**Mean nearest-neighbour distance, effective electron mass and ionisation energy of single layers**

To get a feel for how such data can be read, we start from a table of 6 single layers. Their mean nearest-neighbour distance, effective electron mass and ionisation energy were calculated with r2SCAN in VASP.

| crystal | mean nearest-neighbour distance (Å) | electron mass (mₑ) | ionisation energy (eV) |
|---|---|---|---|
| BaBi2Te4 | 3.20 | 0.1 | 6.0 |
| Bi2Te2S | 3.03 | 0.1 | 5.7 |
| Pb8Se5S3 | 2.74 | 0.2 | 4.6 |
| Pb8SeS7 | 2.68 | 0.2 | 4.6 |
| In2SeS | 2.59 | 0.2 | 6.4 |
| CdMoTeO6 | 1.86 | 1.1 | 8.3 |

Of all the crystals listed, BaBi2Te4 has the largest mean nearest-neighbour distance (3.20 Å) and CdMoTeO6 the smallest (1.86 Å). There is a clear inverse trend between the mean nearest-neighbour distance and the effective electron mass. On the whole, the crystals with a larger mean nearest-neighbour distance show a smaller effective electron mass.